Calculations with SevenNet-0 in SevenNet 0.13.0 gave the volume per atom and formation energy of 10 crystals of space group Cmcm that contain oxygen. The table below shows the results.

```
crystal      volume per atom (Å³)  formation energy (eV/atom)
LiClO4                     12.690                       -0.58
NaH2ClO                    14.462                       -1.40
NaLiH4Cl2O2                13.054                       -1.40
Li2TeO4                    12.350                       -1.46
MgSn2O5                    13.533                       -1.93
Al2O3                       8.393                       -2.79
MgTi2O5                    11.697                       -3.04
MgZr2O5                    13.937                       -3.19
La3NbO7                    15.258                       -3.32
MgHf2O5                    13.502                       -3.36
```

No clear link between the volume per atom and the formation energy appears in these data. The volume per atom is almost equal for MgSn2O5 (13.533 Å³) and MgHf2O5 (13.502 Å³). The formation energy is not: -1.93 eV/atom against -3.36 eV/atom. Of the crystals in the table, LiClO4 has the highest formation energy, at -0.58 eV/atom. MgHf2O5 has the lowest, at -3.36 eV/atom.